This brief covers 21 crystals that contain silicon. Their band gaps were calculated with HSE06, run in the unnamed plane-wave code. The crystal structures had been relaxed beforehand with PBEsol. Mean atomic masses are given for reference and follow from the formulae.

```
crystal               band gap (eV)  mean atomic mass (u)
ZnSiN2 (R3m)                   1.96                    30
Si11Ge (P3m1)                  1.09                    32
TiZn2Ni2SiO8 (Imm2)            4.45                    32
AlMo2Si2N5 (R3m)               0.00                    35
SnSiO4 (Cmmm)                  4.00                    35
LuScSi2O7 (C2)                 6.75                    35
VMo2Si2N5 (R3m)                0.00                    37
CrMo2Si2N5 (R3m)               0.00                    37
LiCo2Si (Heusler)              0.00                    38
HfSi3C4 (P3m1)                 1.58                    39
Si3Ge (P2_1/m)                 0.82                    39
WSiO5 (Pm)                     4.00                    42
HfTiSiSnO8 (I-4m2)             4.26                    42
SiSnC2 (Cm)                    3.22                    43
Si5Ge3 (Cm)                    1.01                    45
HfSiO4 (I4_1/amd)              7.35                    45
FeCo3Si2 (P3m1)                0.00                    48
Si5Ge6Sn (Pm)                  0.79                    58
ZnSiSbP (I2_12_12_1)           1.06                    62
Zr2TiPtSi4 (Pm)                0.00                    67
CdCu2SiTe4 (I-42m)             1.26                    97
```

The 6 crystals that contain oxygen have a mean band gap of 5.13 eV, against 0.85 eV for the others. Sorting by mean atomic mass does not bring the band gap into any clear order.